**Films with (100) faces and their maximum atomic spin moment and work function**

Here we collect the maximum atomic spin moment and work function of 9 films with (100) faces. The values come from calculations with PBEsol, run in VASP 6.6.1.

| crystal | crystal structure | film | max. spin moment of an atom (μB) | work function (eV) |
|---|---|---|---|---|
| CaMnBi2(100) | P4/nmm | 4.5 Å | 3.583 | 3.8 |
| CeCu2Ge2(100) | I4/mmm | 4.1 Å | 0.785 | 4.1 |
| InNi3Pd(100) | – | 7 Å, In at the surface | 0.537 | 4.5 |
| Ni2Ag3(100) | C2/m | 3.8 Å | 0.492 | 4.5 |
| AlCoPt(100) | I4mm | 4.1 Å | 1.790 | 4.6 |
| CoAu3Pd(100) | – | 8 Å, Co at the surface | 1.939 | 4.7 |
| Mn2PtRuP2(100) | Pmn2_1 | 7.3 Å | 3.131 | 4.9 |
| TiVO4(100) | P-42_1m | 6.8 Å | 1.458 | 5.4 |
| CrSnO4(100) | Cmmm | 9.8 Å | 2.233 | 7.1 |

The smallest maximum atomic spin moment belongs to Ni2Ag3(100) (0.492 μB). The largest belongs to CaMnBi2(100) (3.583 μB). We find no clear link between the work function and the maximum atomic spin moment here.